## Table of minimum direct gap and electron affinity for films that contain cadmium

This page collects the calculated minimum direct gap and electron affinity of 9 films that contain cadmium, obtained with PBE in Quantum ESPRESSO.

| crystal | crystal structure | film | minimum direct gap (eV) | electron affinity (eV) |
|---|---|---|---|---|
| CdHgSeS(11-20) | – | 8 Å, Se at the surface | 1.0 | 4.52 |
| CdSb(001) | Pbca | 8.7 Å | 0.7 | 3.76 |
| Ba3Cd2Sb4(010) | C2/m | 4.9 Å | 0.7 | 2.75 |
| SrCd2P2(0001) | – | 15 Å, Cd at the surface | 0.7 | 3.51 |
| Mg2ZnCdO4(11-20) | R3m | 7.8 Å | 1.4 | 4.47 |
| CdSiAs2(11-20) | R3m | 4.2 Å | 1.1 | 4.33 |
| CdF2(111) | fluorite | 15.9 Å | 3.3 | 5.30 |
| CdSe(10-10) | – | 8 Å, Se at the surface | 1.3 | 4.38 |
| CdTe(10-10) | – | 12 Å, Te at the surface | 1.2 | 4.12 |

Where the electron affinity is larger, the minimum direct gap is usually larger too. One exception is CdHgSeS(11-20) compared with CdSe(10-10): a larger electron affinity (4.52 eV against 4.38 eV), but a smaller minimum direct gap (1.0 eV against 1.3 eV). At 5.30 eV, the electron affinity of CdF2(111) is the largest in the table. At 2.75 eV, that of Ba3Cd2Sb4(010) is the smallest.